The table below gives the electron affinity, ionisation energy and minimum direct gap of 11 films that contain germanium, as calculated with PBE+D3(BJ) in CP2K 2026.2. The crystal structures had been relaxed with PBEsol before these calculations were made.

| crystal | crystal structure | film | electron affinity (eV) | ionisation energy (eV) | minimum direct gap (eV) |
|---|---|---|---|---|---|
| GeSn(0001) | R-3m | 7.1 Å, H-capped | 4.45 | 4.7 | 0.24 |
| Ge3Sn(10-10) | P-3m1 | 10.8 Å, H-capped | 4.06 | 4.4 | 0.30 |
| Si2Ge4Sn3C(100) | Imm2 | 4.0 Å | 4.08 | 4.5 | 0.44 |
| Ge5Sn(010) | Imm2 | 12.4 Å, H-capped | 3.91 | 4.2 | 0.51 |
| Si2GeC(11-20) | R3m | 3.4 Å | 4.23 | 4.9 | 0.70 |
| Ge2Sn(100) | C2/m | 6.3 Å, H-capped | 3.88 | 4.7 | 0.85 |
| Ge2SnO6(001) | C2/c | 10.6 Å | 6.13 | 7.3 | 1.14 |
| GeSnO4(010) | Cmmm | 6.6 Å | 6.41 | 7.7 | 1.26 |
| SiGe3Sn2(010) | Cm | 6.3 Å, H-capped | 3.42 | 4.8 | 1.56 |
| GeO2(100) | rutile | 11.1 Å | 6.25 | 8.3 | 2.06 |
| SiGeO4(010) | P2_1/c | 4.3 Å | 5.64 | 8.7 | 3.11 |

The largest minimum direct gap in the table is found for SiGeO4(010) (3.11 eV), and the smallest for GeSn(0001) (0.24 eV). A tendency can be seen for the minimum direct gap to be larger where the ionisation energy is higher. Against this tendency, GeSn(0001) has a higher ionisation energy than Ge5Sn(010) (4.7 eV against 4.2 eV) and still a smaller minimum direct gap (0.24 eV against 0.51 eV).